Films that contain hafnium: surface energy, density of states near the Fermi level and maximum atomic spin moment

We compute the surface energy, density of states near the Fermi level and maximum atomic spin moment of 7 films that contain hafnium with PBEsol, using the unnamed plane-wave code, and collect the results in the table.

| crystal | crystal structure | film | surface energy (J/m²) | DOS within 0.2 eV of the Fermi level (states/eV per atom) | max. spin moment of an atom (μB) |
|---|---|---|---|---|---|
| HfMnGe(10-10) | P-62m | 17.0 Å | 2.446 | 0.9 | 2.8 |
| HfFeGe(10-10) | P-62m | 11.2 Å | 2.520 | 0.8 | 2.0 |
| HfFe6Ge6(10-11) | P6/mmm | 7.5 Å | 1.719 | 0.9 | 1.9 |
| Hf2CrCN2(11-20) | P3m1 | 9.5 Å | 3.052 | 0.3 | 1.6 |
| HfVSe4(001) | P2_1/c | 8.9 Å | 0.694 | 0.5 | 1.4 |
| HfVO4(001) | P2_1/c | 10.2 Å | 1.089 | 0.4 | 1.1 |
| Sr2HfRuO6(100) | I4/m | 8.4 Å | 1.371 | 0.2 | 1.0 |

The table places HfMnGe(10-10) at the top in maximum atomic spin moment, with 2.8 μB, and Sr2HfRuO6(100) at the bottom, with 1.0 μB. A larger maximum atomic spin moment tends to go with a higher density of states near the Fermi level in this set. HfFeGe(10-10) and HfFe6Ge6(10-11) run against this tendency: HfFeGe(10-10) has the larger maximum atomic spin moment of the two (2.0 μB against 1.9 μB), yet its density of states near the Fermi level, 0.8 states/eV per atom, is lower than that of HfFe6Ge6(10-11), 0.9 states/eV per atom. The mean maximum atomic spin moment reaches 2.2 μB among the 3 crystals that contain germanium and 1.3 μB among the rest.